## Volume per atom, formation energy and density across crystals that contain calcium

Here are calculated volume per atom, formation energy and density for 8 crystals that contain calcium. The calculations were done with PET-MAD-S 1.6 in UPET. Mean atomic masses are not from the calculations but from the formulas.

| crystal | volume per atom (Å³) | formation energy (eV/atom) | mean atomic mass (u) | density (g/cm³) |
|---|---|---|---|---|
| CaZnBiF (P4/nmm) | 20.99 | -1.774 | 83 | 6.6 |
| Ca3Zr2HfN6 (C2/m) | 13.12 | -1.813 | 47 | 6.0 |
| Ca3Zr3Sn2C2 (P-4m2) | 21.13 | -0.499 | 66 | 5.1 |
| CaMgPI (R3m) | 26.92 | -1.363 | 56 | 3.4 |
| Ca2SnS4 (Ama2) | 24.65 | -1.572 | 47 | 3.1 |
| Ca12As3PN4 (Pm) | 21.18 | -1.286 | 40 | 3.1 |
| CaMgCuS3 (P-62m) | 20.70 | -1.245 | 37 | 3.0 |
| CaLiF3 (Cmcm) | 12.62 | -3.614 | 21 | 2.7 |

Crystals with a higher density mostly have a higher mean atomic mass as well, though not in every case. Ca3Zr2HfN6 does not fit the trend. Compared with CaMgPI, its density is higher (6.0 g/cm³ against 3.4 g/cm³), while its mean atomic mass is lower (47 u against 56 u). CaMgPI has the heavier atoms and still the lower density. Density is the mean atomic mass over the volume per atom, and each atom of CaMgPI takes up more room, 26.92 Å³ compared with 13.12 Å³ for Ca3Zr2HfN6. The highest density in the table belongs to CaZnBiF (6.6 g/cm³), the lowest to CaLiF3 (2.7 g/cm³).